### Table of mean nearest-neighbour distance, surface energy, electron affinity and ionisation energy for films that contain titanium

I calculated the mean nearest-neighbour distance, surface energy, electron affinity and ionisation energy of 8 films that contain titanium with PBE, using VASP, and the table lists the results.

| crystal | crystal structure | film | mean nearest-neighbour distance (Å) | surface energy (J/m²) | electron affinity (eV) | ionisation energy (eV) |
|---|---|---|---|---|---|---|
| MgTiO3(001) | C2/m | 5.9 Å | 1.91 | 0.788 | 3.2 | 6.7 |
| TiSiC2(11-20) | P3m1 | 9.7 Å | 1.89 | 1.807 | 3.3 | 4.2 |
| MgTi2O5(001) | Cmcm | 10.1 Å | 1.85 | 1.057 | 3.9 | 6.1 |
| CaTi2O5(010) | Pmmn | 17.6 Å | 1.89 | 0.622 | 3.9 | 6.7 |
| TiO2(001) | P2_1/c | 5.0 Å | 1.82 | 0.507 | 4.6 | 7.4 |
| TiTaO4(010) | Cmmm | 3.4 Å | 1.97 | 0.781 | 5.3 | 5.6 |
| TiSnS4(110) | Imma | 10.2 Å | 2.40 | 0.219 | 5.4 | 6.3 |
| TiGeO4(100) | Cmmm | 13.0 Å | 1.87 | 0.441 | 6.0 | 7.6 |

The surface energy ranges from 0.219 J/m² for TiSnS4(110) to 1.807 J/m² for TiSiC2(11-20). I see a general tendency for the electron affinity to be smaller in crystals whose surface energy is higher. Compare TiSiC2(11-20) and MgTiO3(001). Although the surface energy of TiSiC2(11-20) (1.807 J/m²) is higher than that of MgTiO3(001) (0.788 J/m²), the electron affinity of TiSiC2(11-20) (3.3 eV) is larger than that of MgTiO3(001) (3.2 eV). Compare MgTiO3(001) and TiTaO4(010): similar surface energy, 0.788 J/m² and 0.781 J/m², but distinctly different electron affinity, 3.2 eV and 5.3 eV.